Volume per atom and density for a set of crystals of four elements

For 15 crystals of four elements we calculated the volume per atom and density with PET-MAD-S 1.6+D3(BJ), running UPET 0.3.1, and the results are summarised below. Unlike the other columns, the mean atomic mass comes straight from the formula rather than from the calculations.

| crystal | structure | mean atomic mass (u) | volume per atom (Å³) | density (g/cm³) |
|---|---|---|---|---|
| Ca2ScVO6 | I4/m | 27.20 | 11.32 | 3.99 |
| Sr2MgWO6 | P4/mcc | 47.94 | 12.36 | 6.44 |
| InAgW2O8 | P2/c | 59.86 | 12.45 | 7.98 |
| K2TaNbO6 | Fm-3m | 44.80 | 12.68 | 5.87 |
| Sr2CaWO6 | Fm-3m | 49.52 | 13.94 | 5.90 |
| Ba2ZrHfO6 | P4/mmm | 64.04 | 14.58 | 7.29 |
| CsRb2ScF6 | I4/m | 46.28 | 20.01 | 3.84 |
| AlGa3As2P2 | Cm | 55.99 | 21.23 | 4.38 |
| Al2Ga2As3P | Amm2 | 56.14 | 21.91 | 4.26 |
| AlGaIn2P4 | Cm | 56.28 | 22.53 | 4.15 |
| HfSnSe2S2 | P3m1 | 86.54 | 24.42 | 5.89 |
| Ga4Bi2SbP | I-42m | 106.20 | 27.44 | 6.43 |
| LiGa2AgTe4 | I-4 | 95.58 | 29.55 | 5.37 |
| MgZnCd2Te4 | I-4 | 103.11 | 32.36 | 5.29 |
| Cs2InAgI6 | Fm-3m | 124.99 | 40.70 | 5.10 |

On the whole, the mean atomic mass is higher where the volume per atom is larger. Not every pair fits. CsRb2ScF6 has a volume per atom of 20.01 Å³ and InAgW2O8 one of 12.45 Å³, yet the mean atomic mass of CsRb2ScF6 (46.28 u) is lower than that of InAgW2O8 (59.86 u). Averaged over the 6 crystals that contain oxygen, the volume per atom is 12.89 Å³. For the others it is 26.68 Å³. Of these crystals, Cs2InAgI6 has the largest volume per atom, at 40.70 Å³, whilst Ca2ScVO6 has the smallest volume per atom, at 11.32 Å³.